# Formation energy, mean nearest-neighbour distance and density of crystals that contain gallium

Below, the formation energy, mean nearest-neighbour distance and density of 9 crystals that contain gallium are shown. These values were obtained from PBEsol calculations in GPAW. No calculation gives the mean atomic mass. It is read from the formula.

```json
[
  {"crystal": "Ga4NiCu4Ir", "structure": "P4mm", "mean atomic mass (u)": 78.4, "formation energy (eV/atom)": -0.118, "mean nearest-neighbour distance (Å)": 2.54, "density (g/cm³)": 10.1},
  {"crystal": "Ga4SiGeSe2", "structure": "I-4", "mean atomic mass (u)": 67.2, "formation energy (eV/atom)": -0.242, "mean nearest-neighbour distance (Å)": 2.44, "density (g/cm³)": 4.7},
  {"crystal": "AlGa3In2As6", "structure": "P31m", "mean atomic mass (u)": 76.3, "formation energy (eV/atom)": -0.273, "mean nearest-neighbour distance (Å)": 2.48, "density (g/cm³)": 5.2},
  {"crystal": "GaTlTeSe", "structure": "Cm", "mean atomic mass (u)": 120.2, "formation energy (eV/atom)": -0.281, "mean nearest-neighbour distance (Å)": 2.64, "density (g/cm³)": 7.0},
  {"crystal": "GaIn3Se4", "structure": "I422", "mean atomic mass (u)": 91.3, "formation energy (eV/atom)": -0.381, "mean nearest-neighbour distance (Å)": 2.79, "density (g/cm³)": 6.0},
  {"crystal": "LiGaTe2", "structure": "R3m", "mean atomic mass (u)": 83.0, "formation energy (eV/atom)": -0.486, "mean nearest-neighbour distance (Å)": 2.59, "density (g/cm³)": 4.7},
  {"crystal": "AlGaSe3", "structure": "R32", "mean atomic mass (u)": 66.7, "formation energy (eV/atom)": -0.619, "mean nearest-neighbour distance (Å)": 2.53, "density (g/cm³)": 5.3},
  {"crystal": "LaGa2InS6", "structure": "P4/mmm", "mean atomic mass (u)": 58.6, "formation energy (eV/atom)": -0.672, "mean nearest-neighbour distance (Å)": 2.56, "density (g/cm³)": 4.6},
  {"crystal": "Li2AlGaSe4", "structure": "Pc", "mean atomic mass (u)": 53.3, "formation energy (eV/atom)": -0.967, "mean nearest-neighbour distance (Å)": 2.44, "density (g/cm³)": 3.8}
]
```

In most cases, a higher mean atomic mass goes with a larger mean nearest-neighbour distance. Exceptions may occur. AlGa3In2As6 is an exception. Its mean atomic mass is higher than that of LaGa2InS6 (76.3 u against 58.6 u). Yet its mean nearest-neighbour distance, 2.48 Å, is smaller than that of LaGa2InS6, 2.56 Å.

It cannot be concluded from calculations of this kind that every crystal listed can be made. Some of them exist only on paper.